For each of 10 point defects in crystals that contain oxygen, the table gives the defect formation energy and maximum gap near the Fermi level, computed with PBEsol using the unnamed code.

| crystal | crystal structure | defect | defect formation energy (eV) | max. gap near the Fermi level (eV) |
|---|---|---|---|---|
| AlGa3O6 | R3 | Ga-on-Al antisite, cell of 40 atoms | 2.95 | 3.24 |
| YAlIn2O6 | R3 | In-on-Y antisite, cell of 40 atoms | 4.88 | 2.30 |
| Cd6SnO8 | Fm-3m | Sn interstitial, cell of 31 atoms | 1.15 | 0.42 |
| AlInCu2O4 | C2/m | H interstitial, −0.5% biaxial strain in the (001) plane, cell of 33 atoms | 0.68 | 0.51 |
| BaAg2O2 | I4_1/amd | Ag interstitial, cell of 31 atoms | 2.26 | 1.08 |
| Ca3SiO5 | R3m | O vacancy (site 5 of 9), cell of 26 atoms | 5.76 | 2.57 |
| MgSiO3 | R3c | Si vacancy, cell of 39 atoms | 13.56 | 5.40 |
| Mg3Zn2O5 | R-3m | Li interstitial, cell of 41 atoms | 2.58 | 2.34 |
| NaHO | P2_1/m | Na vacancy, cell of 23 atoms | 3.89 | 3.11 |
| ZrTi3O8 | Cmmm | Zr-on-Ti antisite (site 1 of 2), cell of 24 atoms | -0.80 | 2.18 |

On the whole, crystals with a larger maximum gap near the Fermi level also have a higher defect formation energy, though the rule is not strict. The comparison of the Ga-on-Al antisite in AlGa3O6 with the In-on-Y antisite in YAlIn2O6 goes against the trend. With 3.24 eV to 2.30 eV, the Ga-on-Al antisite in AlGa3O6 has the larger maximum gap near the Fermi level, but with 2.95 eV to 4.88 eV, its defect formation energy is the lower of the two. The same thing happens with the Zr-on-Ti antisite in ZrTi3O8 and the Sn interstitial in Cd6SnO8, whose maximum gaps near the Fermi level are 2.18 eV and 0.42 eV respectively. Despite the larger maximum gap near the Fermi level, the Zr-on-Ti antisite in ZrTi3O8 ends up with a defect formation energy of -0.80 eV, which is lower than the 1.15 eV of the Sn interstitial in Cd6SnO8. The defects here are neutral, and their energies refer to atoms exchanged with the pure elements.